Maximum atomic spin moment and density of states near the Fermi level of manganese-doped crystals

We calculate the maximum atomic spin moment and density of states near the Fermi level of 19 manganese-doped crystals with r2SCAN+rVV10, using the unnamed plane-wave code, and collect the results in the table below.

| crystal | crystal structure | defect | max. spin moment of an atom (μB) | DOS within 0.4 eV of the Fermi level (states/eV per atom) |
|---|---|---|---|---|
| SnO | P4/nmm | Mn-doped, cell of 32 atoms | 4.22 | 0.03 |
| MoSi2 | I4/mmm | Mn-doped, cell of 27 atoms | 1.26 | 0.14 |
| Ge2Sb2Te5 | P-3m1 | Mn-doped, cell of 36 atoms | 4.47 | 0.21 |
| WSi2 | I4/mmm | Mn-doped, cell of 27 atoms | 3.66 | 0.22 |
| ZrRu | CsCl type | Mn-doped, cell of 32 atoms | 4.15 | 0.28 |
| CuAu | P4/mmm | Mn-doped, cell of 32 atoms | 4.25 | 0.28 |
| TaWMo2N4 | P-6m2 | Mn-doped, cell of 32 atoms | 3.56 | 0.30 |
| TiSe2 | CdI2 type | Mn-doped, cell of 27 atoms | 3.28 | 0.30 |
| Ta2Nb2C3 | R3m | Mn-doped, cell of 28 atoms | 3.03 | 0.32 |
| VB2 | P6/mmm | Mn-doped, cell of 24 atoms | 2.87 | 0.37 |
| CuRh2Si | Heusler | Mn-doped, cell of 32 atoms | 3.91 | 0.37 |
| NbC | rock salt | Mn-doped, cell of 32 atoms | 3.22 | 0.39 |
| Ti2O | CdI2 type | Mn-doped, cell of 27 atoms | 3.69 | 0.41 |
| Ti3VAl2C2 | P3m1 | Mn-doped, cell of 32 atoms | 2.85 | 0.41 |
| IrO2 | P4_2/mnm | Mn-doped, cell of 24 atoms | 2.57 | 0.42 |
| FeNi3 | Cu3Au type | Mn-doped, cell of 32 atoms | 3.55 | 0.61 |
| FePt3 | P4/mmm | Mn-doped, cell of 32 atoms | 4.20 | 0.69 |
| Ni3Pt | Cu3Au type | Mn-doped, cell of 32 atoms | 3.76 | 1.07 |
| TaV2 | cubic Laves | Mn-doped, cell of 24 atoms | 3.32 | 1.15 |

At the top of the range for density of states near the Fermi level stands Mn-doped TaV2 with 1.15 states/eV per atom. At the bottom stands Mn-doped SnO with 0.03 states/eV per atom. In this table, maximum atomic spin moment and density of states near the Fermi level show no clear relation. Compare Mn-doped Ti2O and Mn-doped Ni3Pt: almost equal in maximum atomic spin moment (3.69 μB, 3.76 μB), they part clearly in density of states near the Fermi level (0.41 states/eV per atom, 1.07 states/eV per atom).